The following table contains calculated values of density of states near the Fermi level and maximum atomic spin moment for 13 crystals of space group Fm-3m. The calculations were carried out in Quantum ESPRESSO 7.5 with PBE. A different method, PBEsol, had been used to relax the crystal structures before these calculations were made.

```
crystal    DOS within 0.2 eV of the Fermi level (states/eV per atom)  max. spin moment of an atom (μB)
MnFePt6                                                          0.8                              3.73
Ba2FeWO6                                                         0.2                              3.51
MnFeNi6                                                          0.7                              3.11
BaLaFe2O6                                                        0.3                              2.67
Cs2CoCuF6                                                        1.1                              2.62
Cs2InCoF6                                                        0.9                              2.42
Ba2VSbO6                                                         0.6                              1.52
HfRuPb2O6                                                        0.3                              1.05
Ti3Ga                                                            1.1                              0.95
Sr2MgOsO6                                                        0.4                              0.83
Ba2TaRuO6                                                        0.4                              0.55
La2AlRuO6                                                        0.4                              0.49
Ba2CuWO6                                                         0.4                              0.00
```

A clear link between maximum atomic spin moment and density of states near the Fermi level is not apparent in this set of crystals. For MnFePt6, the maximum atomic spin moment is largest in the table, at 3.73 μB. For Ba2CuWO6, it is smallest, at 0.00 μB. If BaLaFe2O6 is compared with Cs2CoCuF6, almost equal values of maximum atomic spin moment are found, 2.67 μB and 2.62 μB. The density of states near the Fermi level is clearly different, though: 0.3 states/eV per atom and 1.1 states/eV per atom.